**Crystals of three elements: calculated elastic constant C33, minimum direct gap and elastic constant C11**

For 19 crystals of three elements, the elastic constant C33, minimum direct gap and elastic constant C11 were calculated in SIESTA 5.4.2 at the PW91 level and are listed below.

| crystal | C33 (GPa) | minimum direct gap (eV) | C11 (GPa) |
|---|---|---|---|
| ScAlO3 (R3c) | 250.5 | 4.789 | 367 |
| MgSiN2 (I-42d) | 181.4 | 3.704 | 300 |
| KBaI3 (P4/mbm) | 37.0 | 3.478 | 16 |
| LiNbO3 (R3c) | 205.1 | 3.342 | 178 |
| KAgCl2 (P-3m1) | 52.6 | 2.840 | 38 |
| Mg2SeS (R3m) | 83.8 | 2.649 | 78 |
| ScInO3 (R3c) | 214.5 | 2.535 | 275 |
| Sc2InN3 (P-3m1) | 361.7 | 2.145 | 371 |
| Sc2AlN3 (P-3m1) | 457.2 | 1.876 | 420 |
| KMgP (P4/nmm) | 43.8 | 1.734 | 76 |
| YGaN2 (P-4m2) | 157.1 | 1.659 | 202 |
| MgSiP2 (I-42d) | 76.9 | 1.403 | 115 |
| ZnCd2S3 (I-4m2) | 81.9 | 1.342 | 92 |
| MgSiAs2 (I-42d) | 69.0 | 1.334 | 94 |
| KMgSb (P4/nmm) | 34.4 | 1.292 | 54 |
| KMgAs (P4/nmm) | 37.6 | 1.180 | 66 |
| ZnCd2Se3 (I-4m2) | 65.8 | 0.693 | 78 |
| TlBiTe2 (R-3m) | 36.5 | 0.484 | 60 |
| HgCdTe2 (P3m1) | 63.1 | 0.153 | 60 |

The highest elastic constant C33 in the table belongs to Sc2AlN3 (457.2 GPa), the lowest to KMgSb (34.4 GPa). Crystals with a higher elastic constant C33 mostly have a higher elastic constant C11 as well, though not in every case. Compare KAgCl2 with TlBiTe2. The elastic constant C33 of KAgCl2 is higher (52.6 GPa against 36.5 GPa), yet its elastic constant C11 (38 GPa) is lower than that of TlBiTe2 (60 GPa). Likewise, Mg2SeS shows a higher elastic constant C33 than MgSiAs2 (83.8 GPa vs. 69.0 GPa), while its elastic constant C11 is lower (78 GPa vs. 94 GPa). Each step in MgSiN2 181.4 GPa, MgSiP2 76.9 GPa, MgSiAs2 69.0 GPa swaps one element for a heavier member of the same group, and each step lowers the elastic constant C33. Averaged over the 4 crystals that contain scandium, the elastic constant C33 is 321.0 GPa, against 81.7 GPa for the rest.